The table below gives the elastic constant C11, formation energy and volume per atom for 10 crystals of space group Fm-3m. All values were obtained from r2SCAN calculations carried out in the unnamed plane-wave code.

```
crystal,C11 (GPa),formation energy (eV/atom),volume per atom (Å³)
KLaTi2O6,358,-3.303,11.88
BaCaTi2O6,339,-3.374,12.12
Sr2MgReO6,239,-2.724,12.25
Ba2AlOsO6,271,-2.540,12.39
MnZnF6,208,-2.632,13.72
Ba2InOsO6,286,-2.224,13.97
KLaZr2O6,348,-3.380,14.17
CaMnF6,167,-3.287,16.56
K2AlAgCl6,56,-1.749,25.17
K2InAgCl6,54,-1.596,27.84
```

For the majority of entries, a crystal whose elastic constant C11 is higher than that of another has a lower formation energy. Comparing Ba2InOsO6 and CaMnF6 shows a deviation from this behaviour, since Ba2InOsO6 combines a higher elastic constant C11 (286 GPa against 167 GPa) with a formation energy that is higher (-2.224 eV/atom against -3.287 eV/atom). The highest elastic constant C11 in the table belongs to KLaTi2O6 (358 GPa) and the lowest elastic constant C11 to K2InAgCl6 (54 GPa). The 6 crystals that contain oxygen have a mean elastic constant C11 of 307 GPa, compared with 121 GPa for the remaining crystals.